### Calculated formation energy and density of states near the Fermi level of crystals of space group P3m1

For 8 crystals of space group P3m1 I computed formation energy and density of states near the Fermi level at the MS2 level in VASP. The table gives the values. The mean atomic mass is given by the formula and was not part of the calculations.

| crystal | formation energy (eV/atom) | mean atomic mass (u) | DOS within 0.2 eV of the Fermi level (states/eV per atom) |
|---|---|---|---|
| HfTaVN3 | -1.25 | 75.40 | 0.6 |
| HfTaNbN3 | -1.24 | 82.39 | 0.4 |
| HfTaWN3 | -0.83 | 97.55 | 0.4 |
| Si3Sn4C | 0.70 | 71.39 | 0.3 |
| Ge5Sn2Pb | 0.17 | 100.97 | 0.2 |
| Si3Ge4C | 0.37 | 48.35 | 0.1 |
| Ge5Sn2C | 0.33 | 76.57 | 0.1 |
| Ge5Pb3 | 0.27 | 123.09 | 0.1 |

I find the highest formation energy for Si3Sn4C (0.70 eV/atom) and the lowest for HfTaVN3 (-1.25 eV/atom). Crystals with a higher density of states near the Fermi level mostly have a lower formation energy. This does not hold for Si3Sn4C and Ge5Pb3. Although Si3Sn4C has the higher density of states near the Fermi level (0.3 states/eV per atom against 0.1 states/eV per atom), its formation energy of 0.70 eV/atom is higher than that of Ge5Pb3, 0.27 eV/atom. Among the entries, 3 crystals contain tantalum. Their mean formation energy comes to -1.11 eV/atom, while the remaining crystals give 0.37 eV/atom. Whether every crystal listed here can actually be made is not settled by calculations of this kind. Some are known only on paper.